# Worked example: lattice parameter a and band gap for crystals of space group P-43m

This exercise uses calculated data for 11 crystals of space group P-43m. The table gives lattice parameter a and band gap, obtained with PBE+D4 in CP2K. With PBE+D4, calculated band gaps usually come out smaller than measured band gaps.

| crystal | a (Å) | band gap (eV) |
|---|---|---|
| Zn4Se3O | 5.4092 | 0.28 |
| AlGa3P4 | 5.4474 | 1.64 |
| Al3BAs4 | 5.4590 | 0.59 |
| Cd4SeS3 | 5.9547 | 0.89 |
| Cd4Se3S | 6.0816 | 0.64 |
| Al3GaSb4 | 6.1541 | 0.49 |
| NaCaIn3P4 | 6.1936 | 0.59 |
| Hg4TeSe3 | 6.2962 | 0.00 |
| NaSrIn3P4 | 6.2967 | 0.34 |
| BaNaIn3P4 | 6.4076 | 0.00 |
| Hg4Te3Se | 6.4890 | 0.00 |

Compare any two crystals in the table. In most cases, the one with the larger band gap has the smaller lattice parameter a. An example against the trend is Cd4Se3S compared with Zn4Se3O. With 0.64 eV against 0.28 eV, Cd4Se3S has the larger band gap. Its lattice parameter a, however, is larger: 6.0816 Å against 5.4092 Å. The largest lattice parameter a in the table belongs to Hg4Te3Se, at 6.4890 Å. The smallest belongs to Zn4Se3O, at 5.4092 Å.